Crystals of the CdI2 type: lattice parameter c, density and band gap

I calculated the lattice parameter c, density and band gap of 10 crystals of the CdI2 type with PBE+D3(BJ), using Quantum ESPRESSO, and collected the results in the following table.

| crystal | c (Å) | density (g/cm³) | band gap (eV) |
|---|---|---|---|
| ZnSe2 | 4.726 | 6.3 | 0.0 |
| PbI2 | 6.947 | 6.1 | 2.2 |
| SiTe2 | 6.489 | 6.0 | 0.0 |
| GeSe2 | 5.924 | 5.8 | 0.0 |
| MgI2 | 6.826 | 4.6 | 3.5 |
| BaI2 | 6.673 | 4.3 | 3.5 |
| MgBr2 | 6.267 | 3.9 | 4.4 |
| SiS2 | 5.748 | 2.9 | 1.3 |
| BeCl2 | 5.731 | 2.6 | 5.8 |
| MgCl2 | 5.846 | 2.4 | 5.5 |

I found that a higher density usually went together with a smaller band gap. MgI2 and SiS2 went against this. With 4.6 g/cm³, MgI2 had a higher density than SiS2, which had 2.9 g/cm³. Even so, the band gap of MgI2, 3.5 eV, was larger than that of SiS2, 1.3 eV. Another exception was PbI2 compared with GeSe2. With 6.1 g/cm³, PbI2 had the higher density (against 5.8 g/cm³ for GeSe2), yet we obtained a larger band gap for PbI2, 2.2 eV against 0.0 eV. In the series MgCl2 2.4 g/cm³, MgBr2 3.9 g/cm³, MgI2 4.6 g/cm³, only one element changed, moving down a group of the periodic table, and the density increased at every step. Of all the crystals in the table, ZnSe2 had the highest density (6.3 g/cm³), and MgCl2 had the lowest density (2.4 g/cm³).